Here we collect density and density of states near the Fermi level of 8 crystals that contain carbon, each value calculated with PBE using VASP. Densities from PBE usually run slightly low, because the method gives volumes slightly larger than measured. These calculations do not show whether all of these crystals can be made, and some exist only on paper.

| crystal | structure | density (g/cm³) | DOS within 0.2 eV of the Fermi level (states/eV per atom) |
|---|---|---|---|
| Hf4TiC5 | R-3m | 11.284 | 0.15 |
| Hf4C3N | R-3m | 12.834 | 0.15 |
| GePb4C3 | Amm2 | 8.580 | 0.22 |
| Ta2Nb2TeC2S | Pmm2 | 10.128 | 0.40 |
| TiTa3VC5 | I4mm | 10.915 | 0.41 |
| Nb5C2N3 | Immm | 8.008 | 0.42 |
| Sc4AlGeC2 | P-6m2 | 3.643 | 0.43 |
| MgAlNi6C2 | P4/mmm | 6.486 | 0.55 |

The density is highest for Hf4C3N (12.834 g/cm³) and lowest for Sc4AlGeC2 (3.643 g/cm³). The density of states near the Fermi level and the density tend to move in opposite directions: a higher density of states near the Fermi level usually comes with a lower density. Compare TiTa3VC5 with GePb4C3: the density of states near the Fermi level of TiTa3VC5 is higher (0.41 states/eV per atom against 0.22 states/eV per atom), and still its density is higher, at 10.915 g/cm³ against 8.580 g/cm³.